Calculations with PBEsol in Quantum ESPRESSO 7.5 have now been completed for 13 films with (001) faces, and the table presents the resulting electron affinity, band gap and ionisation energy.

| crystal | crystal structure | film | electron affinity (eV) | band gap (eV) | ionisation energy (eV) |
|---|---|---|---|---|---|
| NaLiV2O6(001) | C2/c | 8.0 Å | 4.370 | 3.08 | 7.45 |
| SnO2(001) | Pbcn | 10.5 Å | 6.676 | 0.65 | 7.32 |
| RbAg2Br3(001) | – | 10 Å, Ag at the surface | 5.486 | 1.33 | 6.81 |
| ZrHfO4(001) | P2_1/c | 5.4 Å | 3.160 | 3.60 | 6.75 |
| ScAlO3(001) | Pnma | 7.4 Å | 2.802 | 3.73 | 6.54 |
| Na2CdSnS4(001) | I-42m | 16.4 Å | 5.611 | 0.60 | 6.21 |
| Li2CO3(001) | C2/c | 11.2 Å | 1.064 | 5.05 | 6.11 |
| TiO2(001) | rutile | 7.4 Å | 4.138 | 1.57 | 5.70 |
| InS(001) | Pnnm | 3.9 Å | 4.152 | 1.41 | 5.56 |
| Cs2RbBr3(001) | – | 10 Å, Cs at the surface | 1.204 | 4.26 | 5.47 |
| Bi2SO2(001) | Pnnm | 7.6 Å | 3.355 | 1.63 | 4.98 |
| Ge(001) | diamond | 10.0 Å, H-capped | 3.663 | 1.04 | 4.71 |
| PbSe(001) | rock salt | 18.5 Å | 3.793 | 0.67 | 4.47 |

Crystals with a larger electron affinity tend to have a smaller band gap, although the relation is not strict. The comparison of NaLiV2O6(001) with Ge(001) runs against this tendency. Although the electron affinity of NaLiV2O6(001) is larger, at 4.370 eV compared with 3.663 eV, its band gap of 3.08 eV is larger than the 1.04 eV of Ge(001).